Each row is one of 10 point defects in crystals that contain germanium, and the columns give its maximum atomic spin moment and gap between filled and empty levels as calculated with PBE+D3(BJ) using GPAW 26.7.0. The structures used here come from an earlier relaxation with PBEsol, a different method.

| crystal | crystal structure | defect | max. spin moment of an atom (μB) | gap between filled and empty levels (eV) |
|---|---|---|---|---|
| SiGe5N8 | Pm | Ge vacancy (site 5 of 5), cell of 27 atoms | 0.375 | 0.00 |
| GeSn3O8 | Immm | Sn vacancy (site 2 of 2), cell of 23 atoms | 0.373 | 0.00 |
| Si3Ge3N8 | Pm | Ge vacancy (site 1 of 3), cell of 27 atoms | 0.340 | 0.00 |
| Ge2SiN4 | P2_1/m | Ge vacancy (site 2 of 2), cell of 27 atoms | 0.333 | 0.00 |
| SiGeO4 | P-42_1m | 12.5% N | 0.292 | 0.30 |
| Si3GeO8 | C2/m | 12.5% N | 0.289 | 0.29 |
| SiGeN2O | Cm | P-doped, cell of 30 atoms | 0.286 | 0.99 |
| Ge3N4 | P6_3/m | C-doped, cell of 28 atoms | 0.246 | 0.62 |
| Si2GeN4 | Pm | C-doped, cell of 28 atoms | 0.233 | 0.46 |
| Si2GeO6 | C2 | 25% B | 0.160 | 0.07 |

The Ge vacancy in SiGe5N8 has the largest maximum atomic spin moment, 0.375 μB, and Si2GeO6 with 25% B the smallest, 0.160 μB. In most cases a crystal with a larger gap between filled and empty levels than another has a smaller maximum atomic spin moment. An exception is P-doped SiGeN2O: its gap between filled and empty levels is larger than that of Si2GeO6 with 25% B (0.99 eV against 0.07 eV), yet its maximum atomic spin moment is larger (0.286 μB against 0.160 μB).